Calculated band gaps in crystals of space group Imm2

Calculated band gaps are given here for 8 crystals of space group Imm2. The method is rSCAN, and the program is GPAW 26.7.0. These calculations start from structures relaxed with PBEsol. The column of mean atomic mass needs no calculation. The formula fixes it.

```
crystal    band gap (eV)  mean atomic mass (u)
In2WB2             0.000                    87
SiGe               0.199                    50
In3As2P            0.377                    88
AlGaInAs3          0.973                    73
Ga3As2P            1.441                    65
ZnCd2SeS2          1.596                    72
Al3As2P            1.773                    44
Al2GaP3            1.917                    36
```

The band gap is largest for Al2GaP3 (1.917 eV). It is smallest for In2WB2 (0.000 eV). Crystals with a larger band gap mostly have a lower mean atomic mass. The rule has exceptions. One exception is AlGaInAs3. Its band gap of 0.973 eV exceeds the 0.199 eV of SiGe. Its mean atomic mass, 73 u, is nevertheless higher than the 50 u of SiGe. The series Al3As2P 1.773 eV, Ga3As2P 1.441 eV, In3As2P 0.377 eV differs in one element only, taken from one group. Each step down lowers the band gap.